**Calculated density and volume per atom of crystals of space group P-6m2**

Listed below are the density and volume per atom of 9 crystals of space group P-6m2, as calculated with SevenNet-0 using SevenNet 0.13.0. The mean atomic mass is given for reference and is derived from the chemical formula alone.

| crystal | density (g/cm³) | volume per atom (Å³) | mean atomic mass (u) |
|---|---|---|---|
| HfTaN2 | 14.43 | 11.145 | 97 |
| Ta2CO | 14.35 | 11.280 | 97 |
| CoCu7 | 8.16 | 12.809 | 63 |
| Co2PI | 6.79 | 16.857 | 69 |
| Y2AgAuO4 | 6.64 | 17.077 | 68 |
| LiCo6P4 | 6.51 | 11.233 | 44 |
| MgPbSeS | 5.94 | 23.920 | 86 |
| Ti6AlSn | 5.16 | 17.407 | 54 |
| TiGeO4 | 2.21 | 23.087 | 31 |

The volume per atom ranges from 11.145 Å³ for HfTaN2 to 23.920 Å³ for MgPbSeS. The densities and volumes per atom in the table are broadly anticorrelated: crystals with a higher density mostly show a smaller volume per atom. This trend is not followed by CoCu7 and LiCo6P4. For CoCu7, the density is 8.16 g/cm³ and the volume per atom is 12.809 Å³, while for LiCo6P4 they are 6.51 g/cm³ and 11.233 Å³. Thus the density of CoCu7 is higher, but its volume per atom is larger. The atoms of CoCu7 are on average heavier than those of LiCo6P4, at 63 u and 44 u respectively. For this reason CoCu7 is the denser of the two, although its volume per atom is larger. The density of Y2AgAuO4 is 6.64 g/cm³, close to the 6.51 g/cm³ of LiCo6P4, whereas the volume per atom is 17.077 Å³ for Y2AgAuO4 and 11.233 Å³ for LiCo6P4.